This report covers 8 films that contain oxygen. Their surface energy, minimum direct gap and electron affinity were obtained from PBE calculations carried out with Quantum ESPRESSO.

| crystal | crystal structure | film | surface energy (J/m²) | minimum direct gap (eV) | electron affinity (eV) |
|---|---|---|---|---|---|
| AlGaO3(001) | C2/m | 22.4 Å | 1.97 | 1.7 | 5.490 |
| TaAlO4(001) | P2/c | 4.9 Å | 1.22 | 2.8 | 4.005 |
| Y2SO2(11-20) | P-3m1 | 7.6 Å | 1.12 | 2.7 | 1.962 |
| ZnBeO2(110) | I-42d | 7.6 Å | 1.03 | 2.8 | 3.625 |
| MgSiO3(100) | C2/m | 20.8 Å | 0.91 | 3.3 | 3.338 |
| LiNbO3(10-11) | R-3 | 17.3 Å | 0.63 | 3.7 | 3.684 |
| CaV2O6(010) | C2/m | 3.7 Å | 0.33 | 2.6 | 4.668 |
| Cs6IClO2(11-20) | P-6m2 | 12.2 Å | 0.07 | 1.1 | 1.161 |

The surface energy does not follow the minimum direct gap in any clear way across these crystals. The minimum direct gap spans the range from 1.1 eV for Cs6IClO2(11-20) to 3.7 eV for LiNbO3(10-11).